# Young's modulus, effective hole mass and longitudinal speed of sound of crystals that contain oxygen

What follows are the calculated Young's modulus, effective hole mass and longitudinal speed of sound of 13 crystals that contain oxygen. The method was PBEsol, and the program was the unnamed code.

```
crystal    structure  Young's modulus (GPa)  hole mass (mₑ)  longitudinal speed of sound (km/s)
Tl2CuAuO2       C2/m                   11.8           0.988                               1.701
Cs2Pb2O3        R-3m                   35.2           0.284                               2.519
RbBiO2          R-3m                   97.9           1.728                               4.111
YBiSeO2         Cmcm                   91.8           0.574                               4.124
SrPtTeO6        P312                  120.2           2.651                               5.005
LaLuO3         P-6m2                  105.3           1.742                               5.151
MgZn4S4O        Imm2                   86.8           0.562                               5.603
SrCa2O3         Immm                   73.2           1.177                               5.662
LiTa2CuO6        R-3                  196.9           2.306                               5.972
Zn2AlInO5   P6_3/mmc                  150.6           1.253                               6.523
Ce3ZrO8        Pm-3m                  222.5           2.287                               6.712
YScCO         P6_3mc                  169.3           1.060                               7.161
AlFeO3           R32                  267.6           2.553                               8.588
```

Crystals with a higher Young's modulus tend to have a larger effective hole mass as well. The tendency does not hold for Ce3ZrO8 and SrPtTeO6. Of the two, Ce3ZrO8 has the higher Young's modulus, at 222.5 GPa compared with 120.2 GPa. But its effective hole mass of 2.287 mₑ is smaller than the 2.651 mₑ of SrPtTeO6. SrPtTeO6 has the largest effective hole mass in the table. The smallest belongs to Cs2Pb2O3. These results say nothing about whether each crystal can be made. Some of them are purely theoretical.